### Notes on single layers that contain selenium: work function and maximum atomic spin moment

Here are 6 single layers that contain selenium. For each one we give the work function and maximum atomic spin moment, calculated with LDA in SIESTA.

| crystal | work function (eV) | max. spin moment of an atom (μB) |
|---|---|---|
| FeBi2Se4 | 5.1 | 3.35 |
| NbCrSe4 | 5.3 | 2.47 |
| MnPSe3 | 4.7 | 1.77 |
| HfVSe4 | 5.6 | 1.21 |
| IrMoSe4 | 4.6 | 0.68 |
| NiSe | 5.2 | 0.47 |

The work function spans a range from 4.6 eV for IrMoSe4 to 5.6 eV for HfVSe4. There is no clear link between the work function and the maximum atomic spin moment here.